The following table holds 10 crystals of three elements. For each of them the minimum optical phonon frequency and Poisson's ratio were calculated with PET-OMat-S, and the program used was UPET.

\begin{tabular}{lrrr}
\hline
crystal & structure & min. optical phonon at Γ (cm⁻¹) & Poisson's ratio \\
\hline
TaCo4Mo & F-43m & -32.11 & 0.27 \\
CaLi9Co2 & P6/mmm & 29.39 & 0.30 \\
CaCuBi & P6\_3mc & 65.66 & 0.24 \\
LiAlS2 & P3m1 & 92.49 & 0.28 \\
ZnNi2Re & Pmmm & 93.49 & 0.34 \\
AlCo2Ni & C2/m & 95.88 & 0.33 \\
Hf3VN4 & Pm-3m & 113.56 & 0.26 \\
HfVO4 & Pc & 121.30 & 0.30 \\
Zr2TiN3 & P2/m & 127.43 & 0.27 \\
Ti5VC6 & C2/m & 223.10 & 0.22 \\
\hline
\end{tabular}

Knowing the Poisson's ratio of a crystal in this table tells us little about its minimum optical phonon frequency. The Poisson's ratio is highest for ZnNi2Re, at 0.34, and lowest for Ti5VC6, at 0.22. When you read the phonon frequencies below, look first for negative numbers. By convention these denote imaginary frequencies, which show that the structure in this form is not stable.